For 13 films that contain magnesium, the minimum direct gap, electron affinity and ionisation energy below were computed with PBE using GPAW 26.7.0. Before these calculations, the structures were relaxed using r2SCAN.

```json
[
  {"crystal": "MgF2(101)", "crystal structure": "rutile", "film": "10.3 Å", "minimum direct gap (eV)": 6.028, "electron affinity (eV)": 2.298, "ionisation energy (eV)": 8.33},
  {"crystal": "MgS(001)", "crystal structure": "rock salt", "film": "10.4 Å", "minimum direct gap (eV)": 3.313, "electron affinity (eV)": 2.602, "ionisation energy (eV)": 5.56},
  {"crystal": "KMgBi(100)", "crystal structure": "P4/nmm", "film": "12.2 Å", "minimum direct gap (eV)": 0.440, "electron affinity (eV)": 3.085, "ionisation energy (eV)": 3.52},
  {"crystal": "MgTe(11-20)", "crystal structure": "wurtzite", "film": "6.9 Å", "minimum direct gap (eV)": 2.708, "electron affinity (eV)": 3.148, "ionisation energy (eV)": 5.82},
  {"crystal": "MgPbS2(010)", "crystal structure": "Pmmn", "film": "17.1 Å", "minimum direct gap (eV)": 1.854, "electron affinity (eV)": 3.153, "ionisation energy (eV)": 4.64},
  {"crystal": "Mg2PCl(11-20)", "crystal structure": "P-6m2", "film": "6.7 Å", "minimum direct gap (eV)": 1.753, "electron affinity (eV)": 3.251, "ionisation energy (eV)": 4.85},
  {"crystal": "MgSe(001)", "crystal structure": "rock salt", "film": "5.4 Å", "minimum direct gap (eV)": 2.558, "electron affinity (eV)": 3.332, "ionisation energy (eV)": 5.71},
  {"crystal": "MgCdSeS(11-20)", "crystal structure": "P3m1", "film": "4.2 Å", "minimum direct gap (eV)": 2.938, "electron affinity (eV)": 3.466, "ionisation energy (eV)": 6.37},
  {"crystal": "MgHgTeSe(11-20)", "crystal structure": "R3m", "film": "6.7 Å", "minimum direct gap (eV)": 1.464, "electron affinity (eV)": 3.826, "ionisation energy (eV)": 5.29},
  {"crystal": "MgCd2Te2Se(010)", "crystal structure": "Cm", "film": "9.0 Å", "minimum direct gap (eV)": 1.798, "electron affinity (eV)": 3.836, "ionisation energy (eV)": 5.63},
  {"crystal": "MgGeN2(11-20)", "crystal structure": "R3m", "film": "9.6 Å", "minimum direct gap (eV)": 0.773, "electron affinity (eV)": 4.063, "ionisation energy (eV)": 4.84},
  {"crystal": "MgZn2Se3(010)", "crystal structure": "Imm2", "film": "18.3 Å", "minimum direct gap (eV)": 1.934, "electron affinity (eV)": 4.074, "ionisation energy (eV)": 6.01},
  {"crystal": "MgSb2O6(100)", "crystal structure": "P4_2/mnm", "film": "4.7 Å", "minimum direct gap (eV)": 1.927, "electron affinity (eV)": 6.057, "ionisation energy (eV)": 7.97}
]
```

The minimum direct gap ranges from 0.440 eV for KMgBi(100) to 6.028 eV for MgF2(101). The ionisation energy mostly rises with the minimum direct gap: a larger minimum direct gap tends to come with a higher ionisation energy. Compare MgS(001) and MgSb2O6(100): the minimum direct gap is 3.313 eV against 1.927 eV, so larger for MgS(001), but the ionisation energy of MgS(001), 5.56 eV, is lower than the 7.97 eV of MgSb2O6(100).